We calculated the maximum atomic spin moment and density of states near the Fermi level for 9 crystals of three elements with revTPSS in VASP 6.6.1. The results are given in the table. All crystal structures had been relaxed beforehand with PBEsol.

```
crystal                max. spin moment of an atom (μB)  DOS within 0.2 eV of the Fermi level (states/eV per atom)
Co2NiPd2 (R3m)                                    1.814                                                        1.1
NiAgRh6 (P-6m2)                                   0.979                                                        1.5
Co3Pt2Re3 (P-6m2)                                 1.095                                                        1.0
MnNi2Sn (Heusler)                                 3.537                                                        0.6
AlNi6Pt (P4/mmm)                                  0.379                                                        1.3
Co5AuSn2 (Amm2)                                   1.643                                                        1.0
Co6NiAg (P-6m2)                                   1.757                                                        0.7
HfCoSi (half-Heusler)                             0.561                                                        1.2
MnFePd6 (P4/mmm)                                  3.921                                                        0.7
```

At one end of the range stood MnFePd6, with a maximum atomic spin moment of 3.921 μB, the largest maximum atomic spin moment in the table. At the other end stood AlNi6Pt, with 0.379 μB. On the whole, the density of states near the Fermi level was lower where the maximum atomic spin moment was larger. This did not hold for Co2NiPd2 and Co3Pt2Re3. Although the maximum atomic spin moment was larger for Co2NiPd2 (1.814 μB) than for Co3Pt2Re3 (1.095 μB), the density of states near the Fermi level of Co2NiPd2 (1.1 states/eV per atom) was higher than that of Co3Pt2Re3 (1.0 states/eV per atom).